## The electron affinity and ionisation energy of sheets that contain tellurium as calculated

The table below lists 11 sheets that contain tellurium together with their electron affinity and ionisation energy, all of which were calculated with LAK in VASP 6.6.1. It should be kept in mind that the geometries come from a prior relaxation with PBE.

| crystal | electron affinity (eV) | ionisation energy (eV) |
|---|---|---|
| Bi2Sb2Te3Se3 | 4.584 | 5.36 |
| InSbTe2Se | 4.724 | 5.04 |
| Bi2Te3 | 4.210 | 5.57 |
| WMoTe4 | 3.583 | 4.76 |
| WMoTe2S2 | 3.615 | 5.01 |
| Sb2Te3 | 3.978 | 4.90 |
| BiSb3Te6 | 4.136 | 5.12 |
| Bi2Sb2TeSe5 | 4.707 | 5.79 |
| BiSbTeSe2 | 4.603 | 5.76 |
| Bi4Te3S3 | 4.781 | 5.68 |
| BiSbTe3 | 4.136 | 5.22 |

- If we order the crystals by electron affinity, we see that those with a larger electron affinity mostly also have a higher ionisation energy, though not in every case.
- A counterexample is provided by InSbTe2Se, whose electron affinity of 4.724 eV is larger than the 4.210 eV of Bi2Te3, while its ionisation energy (5.04 eV) is nevertheless lower than the 5.57 eV of Bi2Te3.
- Bi4Te3S3 stands out with an electron affinity of 4.781 eV, the largest in the table, while the electron affinity of WMoTe4, at 3.583 eV, is the smallest.
- A mean electron affinity of 4.654 eV is found for the 4 crystals that contain selenium, against 4.063 eV for all the rest.